Let's look at 7 crystals that contain sodium. We use Quantum ESPRESSO 7.5 with PBEsol to calculate their band gap and static permittivity, and the table sums them up.

```
crystal               band gap (eV)  static relative permittivity
NaBH4 (P4_2/nmc)              6.014                          6.73
Na3BrCl2 (Immm)               4.407                          6.46
KNa3I4 (Pm-3m)                3.444                          8.35
Na3NbS4 (P-43m)               2.857                          3.20
KNaS (Pnma)                   2.564                          8.41
NaSrP (half-Heusler)          1.563                         10.06
NaAgBr2 (P4/mmm)              0.803                         11.30
```

When the static permittivity goes up, the band gap mostly goes down. Not every pair follows it. NaBH4 has a static permittivity of 6.73 and Na3NbS4 one of 3.20, but the band gap of NaBH4 is 6.014 eV, which is larger than the 2.857 eV of Na3NbS4.